Calculated work function and net spin moment per atom for a set of films that contain nickel

Listed below are 7 films that contain nickel together with their work function and net spin moment per atom. These quantities were computed with vdW-DF-cx, and the calculations were run in SIESTA. Prior to these calculations, the structures were relaxed with PBE.

| crystal | crystal structure | film | work function (eV) | net moment per atom (μB) |
|---|---|---|---|---|
| Fe3Ni2(001) | Immm | 20.0 Å | 3.959 | 1.833 |
| FeNi(11-20) | WC type | 8.8 Å | 4.027 | 1.725 |
| CoNiPt(010) | Imm2 | 7.3 Å | 4.808 | 0.989 |
| Ni3Pt2(001) | C2/m | 4.2 Å | 4.621 | 0.669 |
| Ni2Pd(11-20) | P-3m1 | 4.0 Å | 4.356 | 0.634 |
| NiPd(001) | Pmmn | 5.4 Å | 4.649 | 0.585 |
| NiPt(11-20) | WC type | 5.4 Å | 5.047 | 0.552 |

The largest net spin moment per atom in the table belongs to Fe3Ni2(001), with 1.833 μB. The smallest net spin moment per atom is that of NiPt(11-20), with 0.552 μB. The net spin moment per atom and the work function vary largely in opposite directions: a larger net spin moment per atom usually coincides with a smaller work function. One deviation concerns CoNiPt(010) and Ni2Pd(11-20). The net spin moment per atom is larger for CoNiPt(010), at 0.989 μB against 0.634 μB, but the work function of CoNiPt(010), 4.808 eV, is larger than that of Ni2Pd(11-20), 4.356 eV.